Reading a table of formation energy, density and volume per atom for crystals of space group P3m1

We calculated the formation energy, density and volume per atom of 16 crystals of space group P3m1 with PBEsol, running the calculations in VASP. The table gathers the results. The mean atomic mass in the table is not a result of the calculations. It follows directly from the chemical formula.

```
crystal        formation energy (eV/atom)  density (g/cm³)  volume per atom (Å³)  mean atomic mass (u)
LuCuHgAs2                          -0.466              9.2                 21.34                 117.8
In4Cu3Au                            0.130              9.5                 18.52                 105.9
Fe3CoPt2                            0.071             13.3                 12.81                 102.8
MgPbSe2                            -0.716              5.1                 31.59                  97.4
Cd6TeSe4S                          -0.524              5.6                 28.64                  95.8
BaSrZnAs2                          -0.797              5.1                 28.46                  88.0
Ga2SbAs3                           -0.021              5.2                 25.97                  81.0
Hf3Ti3C4                           -0.751              9.0                 13.48                  72.7
ZrSiSnC                             0.284              5.8                 17.95                  62.5
TaSi2B                              0.040              7.6                 13.58                  62.0
Mg2ZnCd3Se2S4                      -0.857              4.2                 24.26                  61.5
V2WCN2                             -0.905              9.9                  9.12                  54.3
Al2GaAs2P                          -0.433              3.8                 22.00                  50.8
ZrSi4Ge2C3                          0.028              4.6                 14.03                  38.5
NaGaSO                             -0.942              3.5                 16.91                  35.2
Al5InPN5                           -0.968              3.9                 12.55                  29.2
```

For density, the table runs from 3.5 g/cm³ for NaGaSO up to 13.3 g/cm³ for Fe3CoPt2. As a rough rule, crystals with a higher mean atomic mass also tend to have a higher density. MgPbSe2 and V2WCN2 run against this tendency. MgPbSe2 has the higher mean atomic mass of the two (97.4 u and 54.3 u), while its density is lower (5.1 g/cm³ and 9.9 g/cm³). Although the atoms of MgPbSe2 are heavier, it is the less dense of the two. This is because its volume per atom is 31.59 Å³, compared with 9.12 Å³ for V2WCN2. A second case worth looking at involves BaSrZnAs2 and TaSi2B. Here BaSrZnAs2 has the higher mean atomic mass, with 88.0 u against 62.0 u for TaSi2B. Its density, however, is lower, at 5.1 g/cm³ compared with 7.6 g/cm³ for TaSi2B. The lower density of BaSrZnAs2 comes from how much room its atoms need. The volume per atom is 28.46 Å³ for BaSrZnAs2 against 13.58 Å³ for TaSi2B, and this outweighs the heavier atoms of BaSrZnAs2. The 3 crystals that contain gallium have a mean density of 4.2 g/cm³. For the others the mean is 7.1 g/cm³. It is worth remembering that not all of these crystals may be possible to make. Calculations like these cannot tell us that, and some exist only on paper.